### Calculated band gap and formation energy of crystals of space group Cmc2_1

For 18 crystals of space group Cmc2_1, the band gap and formation energy were calculated with r2SCAN. The calculations were run in GPAW 26.7.0, and the results are collected in the table below.

\begin{tabular}{lrr}
\hline
crystal & band gap (eV) & formation energy (eV/atom) \\
\hline
ZrTa3Si4 & 0.0 & -0.55 \\
Na2S3 & 1.4 & -0.82 \\
Na2SiO3 & 4.7 & -2.51 \\
Pd3PtGe4 & 0.0 & -0.45 \\
Mg2PbSe2S & 2.5 & -1.16 \\
ZrW3Si4 & 0.0 & -0.14 \\
Mg2CdSe2S & 2.7 & -1.28 \\
WAs2 & 0.0 & -0.03 \\
Na2VO3 & 0.9 & -2.29 \\
Pd3PtSi4 & 0.0 & -0.55 \\
Mg2ZnSe2S & 3.2 & -1.31 \\
RbKS3 & 1.7 & -0.99 \\
Li2GeS3 & 2.8 & -1.05 \\
Zr2NiPtSi4 & 0.0 & -0.49 \\
Mg2HgSe2S & 2.1 & -1.10 \\
TiSiO4 & 4.6 & -3.03 \\
ZrHf3Si4 & 0.0 & -0.89 \\
Y3ScO6 & 4.3 & -3.83 \\
\hline
\end{tabular}

The table shows a tendency for the band gap to decrease as the formation energy increases. The tendency does not hold for Li2GeS3 and Na2VO3. Of the two, Li2GeS3 has the higher formation energy, at -1.05 eV/atom compared with -2.29 eV/atom. Its band gap, however, is larger: 2.8 eV compared with 0.9 eV. Averaged over the 4 crystals that contain oxygen, the band gap is 3.6 eV. The remaining crystals average 1.2 eV.